## Computed degree of spin polarisation near the Fermi level and density of states near the Fermi level of selected crystals of two elements

For 7 crystals of two elements, the table lists degree of spin polarisation near the Fermi level and density of states near the Fermi level as calculated at the r2SCAN level in the unnamed plane-wave code. I took the structures from an earlier relaxation at the PBE level. The mean atomic mass needs no calculation. I derived it from the formula of each crystal.

| crystal | structure | degree of spin polarisation (%) | DOS within 0.2 eV of the Fermi level (states/eV per atom) | mean atomic mass (u) |
|---|---|---|---|---|
| FeNi | P4/mmm | 54 | 0.622 | 57 |
| Fe5Co | Cmmm | 52 | 0.533 | 56 |
| Fe3Si | Fm-3m | 40 | 0.699 | 49 |
| Mn2Pd | P-3m1 | 39 | 0.486 | 72 |
| NiMo | P4/mmm | 37 | 0.951 | 77 |
| Ni2Cu5 | R-3m | 34 | 0.530 | 62 |
| MnPt3 | Cu3Au type | 20 | 0.725 | 160 |

FeNi has the highest degree of spin polarisation near the Fermi level in the table, at 54 %, and MnPt3 the lowest, at 20 %. On the whole, the degree of spin polarisation near the Fermi level falls as the mean atomic mass rises, though not for every pair. FeNi and Fe3Si go against this: FeNi has the higher mean atomic mass of the two (57 u against 49 u), yet its degree of spin polarisation near the Fermi level is higher (54 % against 40 %). The 3 crystals that contain iron have a mean degree of spin polarisation near the Fermi level of 49 %, against 32 % for the others.